Density of states near the Fermi level and mean nearest-neighbour distance of crystals of four elements

The values in the following table are the density of states near the Fermi level and mean nearest-neighbour distance of 13 crystals of four elements. I obtained them from PBE calculations carried out in VASP. Of the quantities listed, only the mean atomic mass is not a calculated value, because it is given by the formula.

```
crystal      structure  mean atomic mass (u)  DOS within 0.2 eV of the Fermi level (states/eV per atom)  mean nearest-neighbour distance (Å)
Sc3NiBC3            Cm                    30                                                      0.392                                 1.89
NaAlCuS3          Imm2                    35                                                      0.298                                 2.34
Sr2NbSnO6         C2/m                    48                                                      0.187                                 2.13
VGaGeC             R3m                    51                                                      0.621                                 2.11
Zr2Nb3C2N3        I4mm                    53                                                      0.375                                 2.22
TiNb3Mo2C3        P3m1                    62                                                      0.544                                 2.15
Zr2HfTiSi4        Pmm2                    65                                                      0.451                                 2.68
MnCdAsCl           R3m                    69                                                      0.397                                 2.54
Y2Ni3SbCl          R3m                    73                                                      0.680                                 2.51
CdRuSbP            R3m                    92                                                      0.528                                 2.40
Ga2In2Sb3As        R3m                   101                                                      0.078                                 2.69
NiCuAgPt          Pmmm                   106                                                      0.706                                 2.63
NiCuSnBi          P3m1                   112                                                      0.444                                 2.61
```

The largest mean nearest-neighbour distance in the table belongs to Ga2In2Sb3As (2.69 Å), the smallest to Sc3NiBC3 (1.89 Å). A larger mean nearest-neighbour distance mostly goes with a higher mean atomic mass in this table. Zr2HfTiSi4 has a larger mean nearest-neighbour distance than CdRuSbP (2.68 Å against 2.40 Å), yet its mean atomic mass is lower: 65 u against 92 u. Zr2HfTiSi4 and Ga2In2Sb3As have nearly the same mean nearest-neighbour distance, 2.68 Å and 2.69 Å, but clearly different mean atomic masses: 65 u and 101 u.